Listed below are 6 crystals of space group R-3m. Their Fermi velocity and degree of spin polarisation near the Fermi level were calculated in FLEUR with WC. Geometries come from a relaxation with LDA.

| crystal | mean Fermi velocity (×10⁵ m/s) | degree of spin polarisation (%) |
|---|---|---|
| Fe3Pd | 3.724 | 49.5 |
| Fe3Rh | 3.673 | 1.5 |
| Fe3Pt | 4.000 | 39.4 |
| FeNi | 3.345 | 25.2 |
| Fe3Co | 3.608 | 4.3 |
| MnFe3 | 2.898 | 41.7 |

Between Fermi velocity and degree of spin polarisation near the Fermi level there is no clear trend in these data. Fe3Pd tops the table in degree of spin polarisation near the Fermi level with 49.5 %, and Fe3Rh comes last with 1.5 %.